**Table of mean nearest-neighbour distance and density for crystals that contain bismuth**

Below you find the mean nearest-neighbour distance and density for 9 crystals that contain bismuth. The numbers are calculated values. We used PBEsol in VASP. Mean atomic mass comes straight from the chemical formula, not from the calculations. Keep in mind that these calculations do not show whether every crystal here can be made. Some of them exist only on paper.

| crystal | structure | mean nearest-neighbour distance (Å) | mean atomic mass (u) | density (g/cm³) |
|---|---|---|---|---|
| Bi2Sb | C2/m | 3.00 | 179.91 | 9.07 |
| InPt2Bi | Pmn2_1 | 2.76 | 178.49 | 14.87 |
| PdBiSe | P2_13 | 2.64 | 131.46 | 9.88 |
| Al2In2Bi2AsP | Cmm2 | 2.56 | 100.93 | 5.78 |
| TaNb3BiAsP2 | Pmm2 | 2.58 | 100.69 | 9.49 |
| Ge2Bi2S5 | Cm | 2.55 | 80.39 | 5.56 |
| CuBiO2 | P4mm | 2.10 | 76.13 | 9.04 |
| BaNaHfBiO6 | F-43m | 2.23 | 64.38 | 7.56 |
| SrCaFeBiO6 | F-43m | 2.09 | 48.85 | 6.19 |

Compare the mean nearest-neighbour distance with the mean atomic mass. On the whole, a larger mean nearest-neighbour distance comes with a higher mean atomic mass. Take TaNb3BiAsP2 and Al2In2Bi2AsP. The mean nearest-neighbour distance of TaNb3BiAsP2 is larger, 2.58 Å against 2.56 Å. But its mean atomic mass is lower, 100.69 u against 100.93 u. Of all crystals here, Bi2Sb has the largest mean nearest-neighbour distance: 3.00 Å. SrCaFeBiO6 has the smallest mean nearest-neighbour distance: 2.09 Å.